Here are 8 crystals that contain phosphorus with their minimum direct gaps. The values come from PBEsol+D3 calculations run in GPAW. Structures: relaxed earlier with PBEsol, then used as they were. Mean atomic mass comes from the formula alone, not from the calculations.

| crystal | structure | mean atomic mass (u) | minimum direct gap (eV) |
|---|---|---|---|
| GaInAsP | Pm | 72.61 | 0.3 |
| ZnSnP2 | I-42d | 61.51 | 0.8 |
| K4HgP2 | R-3m | 59.85 | 1.1 |
| CdP2 | P4_32_12 | 58.12 | 1.5 |
| Ga2InP3 | P3m1 | 57.86 | 1.0 |
| Al3As2P | Imm2 | 43.63 | 1.5 |
| AlP | zinc blende | 28.98 | 3.2 |
| BP | zinc blende | 20.89 | 3.4 |

There is a rough inverse trend. A higher mean atomic mass usually comes with a smaller minimum direct gap. K4HgP2 and Ga2InP3 go against this. K4HgP2 has the higher mean atomic mass of the two (59.85 u against 57.86 u), yet its minimum direct gap is larger: 1.1 eV against 1.0 eV. Of all the crystals here, GaInAsP has the smallest minimum direct gap, 0.3 eV, and BP the largest, 3.4 eV.